### Effective electron masses for crystals of four elements

This table collects 10 crystals of four elements together with their effective electron masses. The values come from calculations with GLLB-SC, run in GPAW 26.7.0. The crystal structures themselves come from an earlier relaxation with r2SCAN, a separate method. The mean atomic mass is worked out from the formula, not from the calculations.

| crystal | mean atomic mass (u) | electron mass (mₑ) |
|---|---|---|
| ZrSnTeS3 (P1) | 72.29 | 0.65 |
| Mg3Zn3Se5S (Cm) | 58.00 | 0.18 |
| YScC3N6 (Cm) | 23.09 | 1.06 |
| Ba2TlPCl2 (P-6m2) | 96.82 | 0.56 |
| BaSrTi2O6 (I4mm) | 41.67 | 0.79 |
| Zn6P3I2Br (P31m) | 68.24 | 0.25 |
| Zr2TiGeO8 (Cm) | 35.91 | 1.99 |
| Sr2HfTiO6 (P4/mmm) | 49.76 | 0.91 |
| Mg2CdSe2S (Cmc2_1) | 58.50 | 0.25 |
| ScGe3H3O6 (R3m) | 27.84 | 0.95 |

Crystals with a higher mean atomic mass mostly have a smaller effective electron mass. The trend is not followed by ZrSnTeS3 and Mg3Zn3Se5S. The mean atomic mass of ZrSnTeS3 is higher (72.29 u, against 58.00 u for Mg3Zn3Se5S), while the effective electron mass of ZrSnTeS3, at 0.65 mₑ, is larger than the 0.18 mₑ of Mg3Zn3Se5S. On average, the effective electron mass is 1.23 mₑ for the 3 crystals that contain titanium and 0.56 mₑ for the remaining ones.